Using SIESTA, I obtained the mean nearest-neighbour distance and band gap of 8 sheets that contain sulfur at the PW91 level. These calculated values are listed in the table.

```
crystal	mean nearest-neighbour distance (Å)	band gap (eV)
Zr2HfS6	2.560	1.156
BiSbTe2S	2.952	0.971
SnSeS	2.683	0.951
Bi2Sb2Te3Se2S	2.911	0.728
Bi2Sb2Te3S3	2.860	0.725
Si3GeSe7S	2.485	0.000
TaNbPdS6	2.427	0.000
MoSeS	2.487	0.000
```

I observe a general tendency for the mean nearest-neighbour distance to be larger in crystals whose band gap is larger, with some exceptions. The trend breaks down for Zr2HfS6 relative to Bi2Sb2Te3Se2S. Its band gap is larger, at 1.156 eV against 0.728 eV, but its mean nearest-neighbour distance is smaller, at 2.560 Å against 2.911 Å.